### Computed density and density of states near the Fermi level of crystals that contain phosphorus

Here 11 crystals that contain phosphorus are listed with density and density of states near the Fermi level. These values were calculated in GPAW with r2SCAN.

\begin{tabular}{lrrr}
\hline
crystal & structure & density (g/cm³) & DOS within 0.2 eV of the Fermi level (states/eV per atom) \\
\hline
CaHfPd4P4 & C2/m & 7.6 & 0.262 \\
Zn2Pb2As3P & C2 & 6.4 & 0.018 \\
VMoP2 & P3m1 & 6.2 & 0.532 \\
Ba2VPN4 & P4mm & 5.6 & 0.188 \\
VP & P6\_3/mmc & 4.9 & 0.949 \\
Zn2PF & P-6m2 & 4.5 & 0.054 \\
TiP & P6\_3/mmc & 4.2 & 0.384 \\
SiSnP2 & I-42d & 4.0 & 0.120 \\
Cs2SnPCl & P-6m2 & 3.6 & 0.470 \\
Mg3Sb2P4 & P-43m & 3.2 & 0.209 \\
BaNaP6 & Cm & 3.0 & 0.181 \\
\hline
\end{tabular}

In this table the density and the density of states near the Fermi level show no clear relation. Crystals that contain vanadium number 3. Their density of states near the Fermi level averages 0.556 states/eV per atom. The rest average 0.212 states/eV per atom. At 0.949 states/eV per atom, VP has the highest density of states near the Fermi level in the table. At the other end stands Zn2Pb2As3P, with 0.018 states/eV per atom.